## Crystals that contain iron and their calculated maximum atomic spin moment, degree of spin polarisation near the Fermi level, density and mean nearest-neighbour distance

Below are calculated values of the maximum atomic spin moment, degree of spin polarisation near the Fermi level, density and mean nearest-neighbour distance for 7 crystals that contain iron, obtained with HSEsol in the unnamed plane-wave code.

| crystal | structure | max. spin moment of an atom (μB) | degree of spin polarisation (%) | density (g/cm³) | mean nearest-neighbour distance (Å) |
|---|---|---|---|---|---|
| Fe2NiPt5 | I4/mmm | 3.78 | 34.7 | 17.06 | 2.69 |
| MnFe2Pt5 | I4/mmm | 4.35 | 1.0 | 16.42 | 2.73 |
| Fe2CoSn | F-43m | 3.14 | 70.0 | 8.98 | 2.59 |
| Fe2CoPt5 | I4/mmm | 3.70 | 3.6 | 16.95 | 2.70 |
| Fe2PdPt5 | I4/mmm | 3.82 | 21.8 | 17.31 | 2.72 |
| Fe3Pt | Cu3Au type | 3.29 | 77.6 | 11.50 | 2.65 |
| Fe2PtSn | F-43m | 3.34 | 25.2 | 11.97 | 2.68 |

As a rule, though not in every case, the crystals with a larger mean nearest-neighbour distance are those with a lower degree of spin polarisation near the Fermi level. A counterexample is Fe2NiPt5, whose mean nearest-neighbour distance (2.69 Å) is larger than that of Fe2PtSn (2.68 Å) but whose degree of spin polarisation near the Fermi level (34.7 %) is higher than the value for Fe2PtSn (25.2 %). The degree of spin polarisation near the Fermi level is highest for Fe3Pt (77.6 %) and lowest for MnFe2Pt5 (1.0 %).